Below are the band gap and surface energy of 10 films that contain selenium. All values were calculated at the PBEsol level with VASP 6.6.1.

```
crystal,crystal structure,film,band gap (eV),surface energy (J/m²)
ZrSiSe(100),P4/nmm,12.6 Å,0.00,1.73
Ru2SnSeS2(010),Pc,18.1 Å,0.00,1.13
Cs2Pt3Se2S2(110),Fmm2,5.6 Å,0.29,0.75
Cd2SnTeSe2(11-20),P-3m1,6.3 Å,0.00,0.56
ScSe(001),rock salt,16.2 Å,0.00,0.44
MgZnSe2(11-20),P3m1,8.2 Å,2.39,0.39
CdSe(001),rock salt,14.2 Å,0.00,0.31
Cd2TeSe(11-20),P3m1,4.4 Å,2.20,0.23
CdSe2O5(001),C2/c,13.1 Å,3.13,0.21
Pb2SeS(11-20),P3m1,5.0 Å,1.72,0.19
```

As a rule, though not without exceptions, a higher surface energy goes together with a smaller band gap in this table. Compare Cs2Pt3Se2S2(110) with CdSe(001). The surface energy is 0.75 J/m² for Cs2Pt3Se2S2(110) and 0.31 J/m² for CdSe(001), so it is higher for Cs2Pt3Se2S2(110), yet the band gap of Cs2Pt3Se2S2(110), 0.29 eV, is larger than the 0.00 eV of CdSe(001). MgZnSe2(11-20) and Pb2SeS(11-20) do not follow the tendency either. For MgZnSe2(11-20) the surface energy is higher (0.39 J/m², as opposed to 0.19 J/m² for Pb2SeS(11-20)), whereas its band gap is larger, 2.39 eV compared with 1.72 eV.